Below are distance to the site's neighbours and change in volume per atom of 9 chromium-doped crystals, all computed with PBEsol using the unnamed code.

```
crystal    crystal structure                      defect  mean distance to neighbours (Å)  change in volume (%)
GaCuSe2                I-42d  Cr-doped, cell of 32 atoms                             2.48                  1.36
ReW6                    C2/m  Cr-doped, cell of 28 atoms                             2.69                 -0.62
MnFeCoNi5             P4/mmm  Cr-doped, cell of 32 atoms                             2.46                 -0.41
Ta                       bcc  Cr-doped, cell of 32 atoms                             2.75                 -1.09
ZnO                 wurtzite  Cr-doped, cell of 48 atoms                             1.92                  0.51
Ge                   diamond  Cr-doped, cell of 54 atoms                             2.42                 -0.15
AuSn               NiAs type  Cr-doped, cell of 32 atoms                             2.78                 -0.98
Cu2ZnSnS4                I-4  Cr-doped, cell of 32 atoms                             2.32                  0.18
HfMoN2                 P-6m2  Cr-doped, cell of 36 atoms                             2.21                 -0.18
```

Broadly, a crystal with a larger change in volume per atom has a smaller distance to the site's neighbours. One case against the tendency is Cr-doped GaCuSe2 versus Cr-doped HfMoN2: change in volume per atom 1.36 % against -0.18 %, but distance to the site's neighbours 2.48 Å against 2.21 Å, so the distance to the site's neighbours of Cr-doped GaCuSe2 is larger.